### Calculated volume per atom, effective electron mass, formation energy and minimum direct gap of crystals of space group R-3m that contain bromine

For 6 crystals of space group R-3m that contain bromine, the table gives the volume per atom, effective electron mass, formation energy and minimum direct gap. These are calculated values, obtained with PBEsol in GPAW 26.7.0.

```
crystal       volume per atom (Å³)  electron mass (mₑ)  formation energy (eV/atom)  minimum direct gap (eV)
Ca2AsBr                       27.5                 0.4                       -1.62                    1.487
Cs2Pb2Br3Cl3                  37.8                 0.2                       -1.48                    1.547
Ga4Br7                        30.3                 0.5                       -0.79                    1.885
Cs4GeSnBr12                   34.4                 0.4                       -1.37                    0.972
Ba2PBr                        36.2                 0.4                       -1.64                    1.081
NaBrF2                        18.3                 0.9                       -1.60                    3.038
```

As a rule of thumb, a larger volume per atom goes with a smaller effective electron mass in this table, with some exceptions. Ga4Br7 and Ca2AsBr go against this. Although Ga4Br7 has the larger volume per atom of the two (30.3 Å³ and 27.5 Å³), its effective electron mass of 0.5 mₑ is larger than the 0.4 mₑ of Ca2AsBr. Of all the crystals in the table, NaBrF2 has the largest effective electron mass, 0.9 mₑ, and Cs2Pb2Br3Cl3 the smallest, 0.2 mₑ.